### Calculated values of gap between filled and empty levels and maximum atomic spin moment across point defects in crystals that contain silver

The table that follows reports the gap between filled and empty levels and maximum atomic spin moment of 10 point defects in crystals that contain silver, each calculated with HSE06 in VASP. Before these calculations, the structures had been relaxed with r2SCAN.

| crystal | crystal structure | defect | gap between filled and empty levels (eV) | max. spin moment of an atom (μB) |
|---|---|---|---|---|
| Ag3SeNO3 | R3c | Br-doped, cell of 32 atoms | 0.0 | 0.24 |
| AlAgTe2 | I-42d | 12.5% Hg | 0.0 | 0.25 |
| BeAg2SnS4 | I-4 | V-doped, cell of 32 atoms | 1.3 | 1.15 |
| InAgO2 | R-3m | Zn-doped, cell of 28 atoms | 0.0 | 0.10 |
| AlAgS2 | I-42d | Ti-doped, cell of 32 atoms | 2.2 | 0.87 |
| KAgO2 | Cmcm | 25% Sr | 0.2 | 0.24 |
| ZnAg2SiO4 | Pc | Cu-doped, cell of 32 atoms | 2.1 | 0.77 |
| AgBC4N4 | P-43m | Se-doped, cell of 40 atoms | 1.0 | 0.40 |
| AgHF2 | R-3m | F vacancy, cell of 31 atoms | 0.6 | 0.13 |
| In5AgSe4S4 | P-42m | N-doped, cell of 28 atoms | 1.1 | 0.60 |

Of all the entries, V-doped BeAg2SnS4 reaches the largest maximum atomic spin moment, 1.15 μB, whereas Zn-doped InAgO2 shows the smallest, 0.10 μB. The maximum atomic spin moment and the gap between filled and empty levels largely move together, so a larger maximum atomic spin moment mostly comes with a larger gap between filled and empty levels. The trend does not hold for AlAgTe2 with 12.5% Hg and the F vacancy in AgHF2. Although the maximum atomic spin moment of AlAgTe2 with 12.5% Hg, 0.25 μB, is larger than that of the F vacancy in AgHF2, 0.13 μB, its gap between filled and empty levels is smaller, at 0.0 eV against 0.6 eV. Of the entries, 3 crystals contain sulfur, and their mean maximum atomic spin moment is 0.87 μB, whereas the remaining crystals average 0.30 μB.